**Elastic constant C13, minimum optical phonon frequency and transverse speed of sound of crystals of space group I4/mmm**

The table below lists the elastic constant C13, minimum optical phonon frequency and transverse speed of sound of 19 crystals of space group I4/mmm, all of which I calculated with PET-OMAD-S in UPET.

<table>
<tr><th>crystal</th><th>C13 (GPa)</th><th>min. optical phonon at Γ (cm⁻¹)</th><th>transverse speed of sound (km/s)</th></tr>
<tr><td>Pb4CCl4</td><td>41</td><td>-118.7</td><td>0.8</td></tr>
<tr><td>AgAuSn</td><td>76</td><td>41.0</td><td>1.3</td></tr>
<tr><td>Nb8In</td><td>121</td><td>70.1</td><td>1.7</td></tr>
<tr><td>Pb5SeS4</td><td>12</td><td>22.2</td><td>1.8</td></tr>
<tr><td>ZnSn4Te5</td><td>13</td><td>-74.4</td><td>1.8</td></tr>
<tr><td>SnPb2SeS2</td><td>12</td><td>29.9</td><td>1.8</td></tr>
<tr><td>Ba2HfSe4</td><td>27</td><td>31.7</td><td>2.0</td></tr>
<tr><td>BaFe2As2</td><td>62</td><td>95.7</td><td>2.4</td></tr>
<tr><td>Ba3In2O5F2</td><td>61</td><td>38.7</td><td>2.4</td></tr>
<tr><td>NbW4</td><td>192</td><td>100.1</td><td>2.5</td></tr>
<tr><td>CaRh2Ge2</td><td>76</td><td>138.4</td><td>2.7</td></tr>
<tr><td>NbPd3</td><td>164</td><td>146.2</td><td>2.8</td></tr>
<tr><td>Ta2NbC3</td><td>141</td><td>109.6</td><td>3.5</td></tr>
<tr><td>ZrFe2Si2</td><td>146</td><td>157.4</td><td>3.6</td></tr>
<tr><td>Hf2NbC3</td><td>91</td><td>125.1</td><td>3.8</td></tr>
<tr><td>Nb4CN2</td><td>142</td><td>132.0</td><td>3.8</td></tr>
<tr><td>Sc2PC2</td><td>32</td><td>-296.4</td><td>4.2</td></tr>
<tr><td>Zr2TaC3</td><td>77</td><td>152.6</td><td>4.2</td></tr>
<tr><td>Zr2TiN3</td><td>107</td><td>167.9</td><td>4.5</td></tr>
</table>

A mean elastic constant C13 of 142 GPa for the 6 crystals that contain niobium stands against a mean of 57 GPa for all others. On the whole, the elastic constant C13 is higher where the minimum optical phonon frequency is higher. Zr2TaC3 has a higher minimum optical phonon frequency than NbW4 (152.6 cm⁻¹ against 100.1 cm⁻¹), yet its elastic constant C13 is lower: 77 GPa against 192 GPa. I list imaginary phonon frequencies in the table as negative numbers. Any such entry shows that the structure, as given, is not stable.